Data set: maximum atomic spin moment and maximum gap near the Fermi level of indium-doped crystals

This data set lists the maximum atomic spin moment and maximum gap near the Fermi level of 8 indium-doped crystals, all calculated with HSE06@PBE in GPAW 26.7.0. The calculations start from crystal structures that had previously been relaxed with PBEsol.

```
crystal	crystal structure	defect	max. spin moment of an atom (μB)	max. gap near the Fermi level (eV)
ZrHfN2Cl2	–	In-doped, sheet, cell of 24 atoms	0.2	1.69
Hf3Si3N8	R3	In-doped, cell of 28 atoms	0.2	1.78
Cs2PdCl4	P4/mmm	In-doped, cell of 28 atoms	0.2	2.15
CsCdBr3	P6_3/mmc	In-doped, cell of 30 atoms	0.2	2.16
CaMgS2	R-3m	In-doped, cell of 28 atoms	0.2	2.38
PbF2	Pnma	In-doped, cell of 24 atoms	0.3	2.72
ZrHfO4	P2_1/m	In-doped, cell of 24 atoms	0.3	4.71
SrF2	fluorite	In-doped, cell of 24 atoms	0.3	4.84
```

In general, the maximum atomic spin moment follows the maximum gap near the Fermi level: where the maximum gap near the Fermi level is larger, the maximum atomic spin moment is usually larger too. The maximum gap near the Fermi level ranges from 1.69 eV for In-doped ZrHfN2Cl2 up to 4.84 eV for In-doped SrF2.